Crystals of three elements: computed effective electron mass and bulk modulus

I calculated the effective electron mass and bulk modulus of 8 crystals of three elements with BLYP in SIESTA. The results are in the table.

```
crystal	structure	electron mass (mₑ)	bulk modulus (GPa)
TiSiO4	F-43m	3.863	106
TaAgO3	cubic perovskite	0.352	196
Cs2IF	P4/mbm	0.353	12
Cs2HI	P4/mbm	0.484	10
KTaO3	cubic perovskite	0.406	177
MgZrN2	P3m1	0.902	147
Al4AsP3	R3m	0.355	70
B3PN2	Imm2	0.366	235
```

- I see no clear link between the effective electron mass and the bulk modulus here.
- Of the crystals, 3 contain oxygen. Their mean effective electron mass is 1.540 mₑ, that of the others 0.492 mₑ.
- TaAgO3 and Al4AsP3 show that a similar effective electron mass need not mean a similar bulk modulus: 0.352 mₑ and 0.355 mₑ, but 196 GPa and 70 GPa.
- The effective electron mass is largest for TiSiO4 (3.863 mₑ) and smallest for TaAgO3 (0.352 mₑ).